Electronic permittivity, birefringence and band gap for a set of crystals that contain oxygen

The table lists electronic permittivity, birefringence and band gap for 12 crystals that contain oxygen, calculated with LDA in Quantum ESPRESSO 7.5. Structures used here come from an earlier relaxation with PBEsol. Unlike the other columns, the mean atomic mass does not come from the calculations but from the formula.

```
crystal    structure  electronic relative permittivity  birefringence, extraordinary less ordinary index  band gap (eV)  mean atomic mass (u)
LiAlO2          R-3m                             3.115                                            -0.054          6.407                 16.48
SiO2          P3_221                             2.497                                             0.010          5.599                 20.03
MgO        rock salt                             3.225                                             0.000          4.696                 20.15
LiAlO2      P4_12_12                             2.780                                            -0.020          4.630                 16.48
NaCNO            R3m                             2.230                                             0.266          4.174                 16.25
SrHfO3           R3m                             4.367                                            -0.001          3.760                 62.82
MgO         wurtzite                             3.042                                             0.031          3.398                 20.15
Sr2ZrTiO6      Fm-3m                             5.304                                             0.000          2.414                 41.03
LiO         P6_3/mmc                             3.206                                             0.333          2.120                 11.47
KNbO3            R3m                             5.536                                            -0.087          2.118                 36.00
BaO2          I4/mmm                             3.679                                             0.079          2.034                 56.44
HfSnO4         P-4m2                             5.250                                            -0.061          1.815                 60.20
```

The electronic permittivity ranges from 2.230 for NaCNO to 5.536 for KNbO3. Electronic permittivity and mean atomic mass tend to move together here. Crystals with a higher electronic permittivity mostly show a higher mean atomic mass. Compared with SiO2, LiO has a higher electronic permittivity (3.206 against 2.497) but a lower mean atomic mass (11.47 u against 20.03 u), contrary to the tendency.